Computed maximum shift of a host atom, density of states near the Fermi level and outward shift of the neighbours for a set of point defects in crystals that contain tellurium

The following table lists 10 point defects in crystals that contain tellurium together with their maximum shift of a host atom, density of states near the Fermi level and outward shift of the neighbours, values that were obtained from PBE+D3(BJ) calculations carried out in VASP.

| crystal | crystal structure | defect | max. shift of a host atom (Å) | DOS within 0.4 eV of the Fermi level (states/eV per atom) | mean outward shift of neighbours (Å) |
|---|---|---|---|---|---|
| BiSb3Te6 | Cm | Bi-on-Te antisite (next to 2 Sb), cell of 30 atoms | 0.253 | 0.2 | -0.022 |
| Pt4Te3Se5 | P3m1 | Pt-on-Te antisite (site 2 of 3), cell of 36 atoms | 0.247 | 0.3 | -0.100 |
| PtTeS | P3m1 | Pt-on-S antisite, cell of 27 atoms | 0.181 | 0.3 | 0.048 |
| NiTe2 | CdI2 type | Te vacancy, cell of 26 atoms | 0.170 | 0.6 | 0.166 |
| NbWTe2Se2 | P3m1 | Nb vacancy, cell of 23 atoms | 0.159 | 0.3 | -0.009 |
| TaTe2 | C2/m | Te vacancy (site 1 of 3), cell of 26 atoms | 0.151 | 0.4 | -0.021 |
| PtTeSe | P3m1 | Te vacancy, cell of 26 atoms | 0.094 | 0.4 | 0.015 |
| V2TeS3 | P3m1 | S-on-Te antisite, cell of 24 atoms | 0.075 | 0.6 | -0.052 |
| TiTeSe | P-3m1 | Se-on-Te antisite, +1% biaxial strain in the (0001) plane, cell of 24 atoms | 0.064 | 0.6 | -0.064 |
| Hf2TeSe2S | P3m1 | Se-on-S antisite, cell of 24 atoms | 0.054 | 0.5 | 0.035 |

In most cases, a crystal whose maximum shift of a host atom is larger than that of another has the lower density of states near the Fermi level of the two, though some pairs depart from this pattern. The comparison between the Te vacancy in NiTe2 and the Te vacancy in PtTeSe does not fit this picture. The maximum shift of a host atom of the Te vacancy in NiTe2 is 0.170 Å, larger than the 0.094 Å of the Te vacancy in PtTeSe, but the density of states near the Fermi level of the Te vacancy in NiTe2 is higher, at 0.6 states/eV per atom compared with 0.4 states/eV per atom. Of all the crystals listed, the Bi-on-Te antisite in BiSb3Te6 shows the largest maximum shift of a host atom (0.253 Å), while the smallest maximum shift of a host atom belongs to the Se-on-S antisite in Hf2TeSe2S (0.054 Å).